Values of density of states near the Fermi level and Fermi velocity obtained for crystals of space group P4mm

The table below lists the density of states near the Fermi level and Fermi velocity of 10 crystals of space group P4mm, as calculated with r2SCAN in VASP. Prior to these calculations, rev-vdW-DF2 had been used to relax the crystal structures. The column of mean atomic mass followed from the formula alone and was not part of the calculated results.

\begin{tabular}{lrrr}
\hline
crystal & mean atomic mass (u) & DOS within 0.2 eV of the Fermi level (states/eV per atom) & mean Fermi velocity (×10⁵ m/s) \\
\hline
Mn2TeSe & 79 & 0.813 & 2.901 \\
TlAuO2 & 108 & 0.717 & 3.703 \\
Fe2TeSe & 80 & 0.637 & 3.536 \\
InAuO2 & 86 & 0.542 & 2.237 \\
Cr2TeSe & 78 & 0.465 & 3.093 \\
InFePBr & 70 & 0.433 & 3.341 \\
CuAgSn2 & 102 & 0.409 & 9.486 \\
Sn2TeSe & 111 & 0.395 & 6.294 \\
In2CuAg & 100 & 0.372 & 10.205 \\
MgCuO2 & 30 & 0.175 & 6.543 \\
\hline
\end{tabular}

The Fermi velocity ranged from 2.237 ×10⁵ m/s for InAuO2 to 10.205 ×10⁵ m/s for In2CuAg. On the whole, where the Fermi velocity was higher, the density of states near the Fermi level was lower. One exception was TlAuO2, whose Fermi velocity of 3.703 ×10⁵ m/s was higher than the 3.093 ×10⁵ m/s of Cr2TeSe, while its density of states near the Fermi level, 0.717 states/eV per atom, was higher than that of Cr2TeSe, 0.465 states/eV per atom. The 3 crystals that contain copper had a mean Fermi velocity of 8.745 ×10⁵ m/s, compared with 3.586 ×10⁵ m/s for the others.